Table of lattice parameter a and band gap for crystals of space group Fmm2

We consider 8 crystals of space group Fmm2. Their lattice parameter a and band gap were calculated with VASP 6.6.1 at the r2SCAN+D3(BJ) level and are listed below.

| crystal | a (Å) | band gap (eV) |
|---|---|---|
| B6SbN7 | 6.58 | 0.00 |
| Al2B2P3N | 6.58 | 0.35 |
| AlB7As8 | 6.91 | 0.67 |
| AlB7P8 | 6.59 | 0.78 |
| Al2B2PN3 | 5.98 | 1.04 |
| ScB6N7 | 6.13 | 2.09 |
| InB6N7 | 6.45 | 3.40 |
| AlB7N8 | 5.17 | 4.29 |

Of the crystals listed, AlB7N8 has the largest band gap, 4.29 eV, and B6SbN7 the smallest, 0.00 eV. In general, a larger lattice parameter a goes together with a smaller band gap. AlB7As8 and B6SbN7 form an exception: with lattice parameter a values of 6.91 Å and 6.58 Å, the band gap of AlB7As8 (0.67 eV) is larger than that of B6SbN7 (0.00 eV). The 3 crystals that contain phosphorus have a mean band gap of 0.72 eV, while the others have one of 2.09 eV.